This section collects linear thermal expansion coefficient at 300 K, density, Grüneisen parameter and heat capacity at 300 K for 8 crystals of three elements. The values are results of PBEsol calculations carried out with Quantum ESPRESSO.

```
crystal  structure  linear thermal expansion at 300 K (×10⁻⁶/K)  density (g/cm³)  Grüneisen parameter at 300 K  isobaric heat capacity at 300 K (J/(K·mol of atoms))
YPd2Sn     Heusler                                        18.28            9.321                           3.1                                                  25.9
MgInAg2    Heusler                                        22.58            8.067                           2.6                                                  25.5
ZrInCu2    Heusler                                        11.85            8.697                           1.9                                                  24.7
Li2GaRh      F-43m                                        14.20            6.002                           1.4                                                  22.1
Al2GaP3      I-4m2                                         3.56            2.952                           0.5                                                  21.0
InB3As4      P-43m                                         5.49            5.472                           0.9                                                  20.3
MgCO3         R-3c                                        11.05            3.003                           1.3                                                  15.3
Ti2TaB6       R-3m                                         4.76            7.331                           1.4                                                  15.2
```

The highest density in the table belongs to YPd2Sn, at 9.321 g/cm³, and the lowest to Al2GaP3, at 2.952 g/cm³. The density and the Grüneisen parameter tend to rise together: a higher density usually comes with a larger Grüneisen parameter. Against this trend, ZrInCu2 has a higher density than MgInAg2 (8.697 g/cm³ versus 8.067 g/cm³), and still the Grüneisen parameter of ZrInCu2 is smaller: 1.9 against 2.6.